### Results for crystals that contain hydrogen: mean nearest-neighbour distance and density of states near the Fermi level

The table below gives the mean nearest-neighbour distance and density of states near the Fermi level of 14 crystals that contain hydrogen, as calculated with r2SCAN in the unnamed code.

| crystal | mean nearest-neighbour distance (Å) | DOS within 0.2 eV of the Fermi level (states/eV per atom) |
|---|---|---|
| VH (rock salt) | 1.961 | 0.76 |
| LaH (NiAs type) | 2.650 | 0.62 |
| TiH2 (fluorite) | 1.907 | 0.55 |
| ThFe2H2 (P6/mmm) | 2.038 | 0.53 |
| Na2H3 (R-3c) | 2.231 | 0.44 |
| TiH2 (I4/mmm) | 1.908 | 0.34 |
| NbH2 (fluorite) | 1.969 | 0.32 |
| FeNiH4 (Cmmm) | 1.653 | 0.27 |
| CuBiH4 (Cmmm) | 1.758 | 0.17 |
| CaNiH3 (cubic perovskite) | 1.894 | 0.16 |
| Ag2HN (R3m) | 1.657 | 0.15 |
| BaHfH6 (R-3m) | 2.035 | 0.07 |
| YH3 (Fm-3m) | 2.233 | 0.06 |
| Mg2AsH (P4/mmm) | 2.273 | 0.03 |

No clear relation between the mean nearest-neighbour distance and the density of states near the Fermi level can be seen in this table.